### Computed change in volume per atom, distance to the site's neighbours and density of states near the Fermi level of point defects in crystals that contain thorium

The table lists the change in volume per atom, distance to the site's neighbours and density of states near the Fermi level of 13 point defects in crystals that contain thorium, calculated with PBEsol in the unnamed code.

```
crystal   crystal structure                                           defect  change in volume (%)  mean distance to neighbours (Å)  DOS within 0.4 eV of the Fermi level (states/eV per atom)
Th3Y             Cu3Au type                       Sr-doped, cell of 32 atoms                  1.09                           3.5945                                                      1.566
Th3Na            Cu3Au type                        K-doped, cell of 32 atoms                  0.87                           3.5576                                                      1.464
Th5Bi3             P6_3/mcm                       Sr-doped, cell of 32 atoms                  0.12                           3.2976                                                      1.202
ThNi                   Pnma                       Mn-doped, cell of 32 atoms                 −0.02                           2.8601                                                      0.943
ThPd                   Pnma                       Pt-doped, cell of 32 atoms                  0.06                           3.0127                                                      0.877
Th3In5                 Cmcm                       Cd-doped, cell of 32 atoms                 −0.13                           3.2298                                                      0.563
ThPt2Si2               Immm  10% Fe, −1.2% biaxial strain in the (100) plane                 −1.00                           2.3643                                                      0.547
ThAl2Au2             P4/nmm                       Ag-doped, cell of 30 atoms                  0.15                           2.5566                                                      0.421
ThNi2P2              P4/nmm                                           25% Ba                  2.15                           3.1504                                                      0.409
ThRhSi3                I4mm                       Al-doped, cell of 25 atoms                  0.68                           2.5122                                                      0.384
Th3B2C3                P2/m                        O-doped, cell of 32 atoms                 −0.61                           1.3838                                                      0.346
ThReB4                 Cmmm                       Mn-doped, cell of 24 atoms                 −1.47                           2.3828                                                      0.335
ThSiS                I4/mmm                        P-doped, cell of 30 atoms                  0.35                           2.8461                                                      0.236
```

A larger distance to the site's neighbours is, in most cases, accompanied by a higher density of states near the Fermi level. Compared with ThPt2Si2 with 10% Fe, P-doped ThSiS has a larger distance to the site's neighbours (2.8461 Å against 2.3643 Å) but a lower density of states near the Fermi level (0.236 states/eV per atom against 0.547 states/eV per atom), contrary to the trend. Although their distance to the site's neighbours is almost equal, at 2.8601 Å for Mn-doped ThNi and 2.8461 Å for P-doped ThSiS, the two differ clearly in density of states near the Fermi level: 0.943 states/eV per atom against 0.236 states/eV per atom. Sr-doped Th3Y has the largest distance to the site's neighbours in the table, and O-doped Th3B2C3 has the smallest distance to the site's neighbours.